# Computed minimum optical phonon frequency, mean nearest-neighbour distance, maximum zone-centre phonon frequency without LO shift and density for crystals of space group P4/mmm

For 13 crystals of space group P4/mmm we calculated the minimum optical phonon frequency, mean nearest-neighbour distance, maximum zone-centre phonon frequency without LO shift and density with PET-MAD-S 1.6, using UPET 0.3.1. The results are collected in the table below.

<table>
<tr><th>crystal</th><th>min. optical phonon at Γ (cm⁻¹)</th><th>mean nearest-neighbour distance (Å)</th><th>max. phonon at Γ, no LO shift (cm⁻¹)</th><th>density (g/cm³)</th></tr>
<tr><td>RuW</td><td>126</td><td>2.73</td><td>180.71</td><td>16.0</td></tr>
<tr><td>TlAuAs2</td><td>-82</td><td>2.78</td><td>235.81</td><td>9.9</td></tr>
<tr><td>AlMo3</td><td>149</td><td>2.70</td><td>326.12</td><td>8.6</td></tr>
<tr><td>NaPb</td><td>120</td><td>3.39</td><td>171.40</td><td>6.9</td></tr>
<tr><td>NaBi</td><td>110</td><td>3.42</td><td>165.53</td><td>6.8</td></tr>
<tr><td>Cd6TeSe2S3</td><td>-47</td><td>2.76</td><td>220.67</td><td>6.5</td></tr>
<tr><td>CdZnS2</td><td>-79</td><td>2.64</td><td>305.57</td><td>5.5</td></tr>
<tr><td>Tl2GeSnCl6</td><td>-135</td><td>2.83</td><td>249.49</td><td>4.4</td></tr>
<tr><td>CsAgClF</td><td>-148</td><td>2.61</td><td>338.03</td><td>4.1</td></tr>
<tr><td>Li3Sb</td><td>205</td><td>3.00</td><td>352.21</td><td>3.1</td></tr>
<tr><td>Na2AlTlCl6</td><td>-305</td><td>2.65</td><td>585.85</td><td>2.7</td></tr>
<tr><td>CaMgCl4</td><td>-103</td><td>2.80</td><td>254.42</td><td>2.5</td></tr>
<tr><td>AlH2F</td><td>246</td><td>1.71</td><td>1876.24</td><td>2.0</td></tr>
</table>

The table shows an inverse tendency between density and maximum zone-centre phonon frequency without LO shift. A higher density mostly comes with a lower maximum zone-centre phonon frequency without LO shift. When TlAuAs2 and NaBi are compared, the tendency is reversed: TlAuAs2 has the higher density, 9.9 g/cm³ against 6.8 g/cm³, yet its maximum zone-centre phonon frequency without LO shift is higher, 235.81 cm⁻¹ against 165.53 cm⁻¹. The highest maximum zone-centre phonon frequency without LO shift in the table belongs to AlH2F, and the lowest maximum zone-centre phonon frequency without LO shift belongs to NaBi. Negative entries in the frequency table are the usual shorthand for imaginary phonon frequencies. Any structure that shows one is not stable in this form.